# Values of work function, mean nearest-neighbour distance and density of states near the Fermi level in films with (110) faces

For 11 films with (110) faces I have put together the work function, mean nearest-neighbour distance and density of states near the Fermi level below. None of these numbers are measured. They come from PBEsol calculations run in VASP 6.6.1.

| crystal | crystal structure | film | work function (eV) | mean nearest-neighbour distance (Å) | DOS within 0.2 eV of the Fermi level (states/eV per atom) |
|---|---|---|---|---|---|
| Co3PdPt2(110) | – | 11 Å, Pd at the surface | 4.85 | 2.54 | 1.31 |
| WSi2(110) | I4/mmm | 4.5 Å | 4.46 | 2.53 | 0.71 |
| GaB2N3(110) | – | 8 Å, Ga at the surface | 3.14 | 1.61 | 0.21 |
| MnInNi2(110) | Heusler | 4.2 Å | 4.47 | 2.47 | 0.69 |
| Co3W2Si10(110) | – | 10 Å, W at the surface | 4.91 | 2.30 | 0.49 |
| NiRu(110) | P4/mmm | 9.1 Å | 4.99 | 2.50 | 1.50 |
| Nb2CrFe(110) | P4/mmm | 8.6 Å | 4.52 | 2.54 | 0.91 |
| LiPd(110) | CsCl type | 6.2 Å | 4.03 | 2.50 | 0.39 |
| Al2CuAg(110) | P4mm | 9.9 Å | 4.43 | 2.63 | 0.44 |
| Fe3NiB2(110) | Fmm2 | 7.2 Å | 4.54 | 2.03 | 0.69 |
| NaBi(110) | – | 14 Å, Na at the surface | 3.15 | 3.27 | 0.45 |

The density of states near the Fermi level is highest for NiRu(110) (1.50 states/eV per atom) and lowest for GaB2N3(110) (0.21 states/eV per atom). As a rough guide, the crystals whose work function is larger are mostly also the ones whose density of states near the Fermi level is higher. An example that does not fit is Co3W2Si10(110), whose work function of 4.91 eV is larger than the 4.46 eV of WSi2(110), while its density of states near the Fermi level, at 0.49 states/eV per atom, is lower than the 0.71 states/eV per atom of WSi2(110).